For 14 films that contain palladium, the table gives the surface energy, work function and mean nearest-neighbour distance as calculated with r2SCAN in the unnamed plane-wave code.

| crystal | crystal structure | film | surface energy (J/m²) | work function (eV) | mean nearest-neighbour distance (Å) |
|---|---|---|---|---|---|
| Cu3Pd(311) | Cu3Au type | 4.4 Å | 1.8 | 4.701 | 2.46 |
| Pd3Sn(311) | Cu3Au type | 3.6 Å | 1.5 | 4.758 | 2.70 |
| Co2PdSi6(10-10) | P-3m1 | 13.1 Å | 1.8 | 4.951 | 2.28 |
| PdSi(100) | Pnma | 13.9 Å | 1.7 | 4.967 | 2.42 |
| NiPdGe2(100) | Pmn2_1 | 7.0 Å | 1.4 | 4.580 | 2.36 |
| InNiPdSb(100) | Pmn2_1 | 5.5 Å | 1.1 | 4.273 | 2.54 |
| GaNiPdAs(010) | Pmn2_1 | 16.9 Å | 1.4 | 4.927 | 2.40 |
| CoPdO2(10-10) | R-3m | 6.6 Å | 2.4 | 5.009 | 1.86 |
| PdTe2(111) | Pa-3 | 11.4 Å | 0.5 | 5.138 | 2.69 |
| TaPd8(100) | I4/mmm | 16.5 Å | 1.9 | 4.659 | 2.70 |
| SrPdP(11-20) | P6_3/mmc | 6.1 Å | 1.1 | 3.231 | 2.59 |
| Ba2PdO3(100) | Immm | 9.7 Å | 1.2 | 2.339 | 2.20 |
| AuPd2Te6(10-10) | P-31m | 12.3 Å | 0.6 | 4.949 | 2.65 |
| Ti2Pd(101) | I4/mmm | 8.8 Å | 2.2 | 3.246 | 2.67 |

The largest work function in the table belongs to PdTe2(111), the smallest work function to Ba2PdO3(100). The surface energy does not follow the work function in any recognisable way within this table.